### Calculated Fermi velocity, density of states near the Fermi level and net spin moment per atom of crystals of two elements

For each of 10 crystals of two elements, the table gives Fermi velocity, density of states near the Fermi level and net spin moment per atom. The values come from calculations with vdW-DF2, carried out in SIESTA. Structures: relaxed with PBEsol prior to the calculations reported here.

```
crystal  structure  mean Fermi velocity (×10⁵ m/s)  DOS within 0.2 eV of the Fermi level (states/eV per atom)  net moment per atom (μB)
Ru3Si        Fm-3m                           2.355                                                        1.3                     0.392
Fe3Si        Fm-3m                           2.770                                                        0.7                     1.246
FeNi3       P4/mmm                           2.831                                                        1.1                     1.085
Co3Ag        P-6m2                           2.931                                                        0.9                     1.204
NiPd          R-3m                           2.953                                                        1.5                     0.513
Co3Pd        P-6m2                           2.982                                                        1.0                     1.331
CoRh     NiAs type                           3.151                                                        1.3                     1.159
FeCo3       P4/mmm                           3.223                                                        1.0                     1.812
Co2Ni    CdI2 type                           3.451                                                        0.9                     1.273
MnSb     NiAs type                           3.791                                                        0.7                     1.510
```

The net spin moment per atom is largest for FeCo3 (1.812 μB) and smallest for Ru3Si (0.392 μB). The table shows a tendency for the net spin moment per atom to be larger in crystals whose Fermi velocity is higher. An exception is NiPd: its Fermi velocity is higher than that of Fe3Si (2.953 ×10⁵ m/s against 2.770 ×10⁵ m/s), but its net spin moment per atom is smaller (0.513 μB against 1.246 μB).